Work function, surface energy and mean nearest-neighbour distance of films with (110) faces

VASP was used with PBE for all entries. The table holds work function, surface energy and mean nearest-neighbour distance. It covers 7 films with (110) faces.

| crystal | crystal structure | film | work function (eV) | surface energy (J/m²) | mean nearest-neighbour distance (Å) |
|---|---|---|---|---|---|
| W(110) | bcc | 9.0 Å | 4.844 | 3.3 | 2.6955 |
| RhRe(110) | P4/mmm | 7.6 Å | 4.802 | 2.8 | 2.5545 |
| TiAlCoNi(110) | P4mm | 4.2 Å | 4.437 | 1.6 | 2.4194 |
| NiCu3(110) | Pmmm | 4.2 Å | 4.905 | 1.5 | 2.4711 |
| In4Ni(110) | Ccce | 11.1 Å | 3.886 | 0.6 | 2.5917 |
| Ca(110) | fcc | 17.4 Å | 2.814 | 0.5 | 3.8630 |
| InAu(110) | P4/mmm | 10.7 Å | 4.373 | 0.3 | 2.9793 |

The work function tends to follow the surface energy. Crystals whose surface energy is higher mostly have a work function that is larger. An exception is RhRe(110) compared with NiCu3(110). Its surface energy is higher: 2.8 J/m² versus 1.5 J/m². Its work function is smaller: 4.802 eV versus 4.905 eV.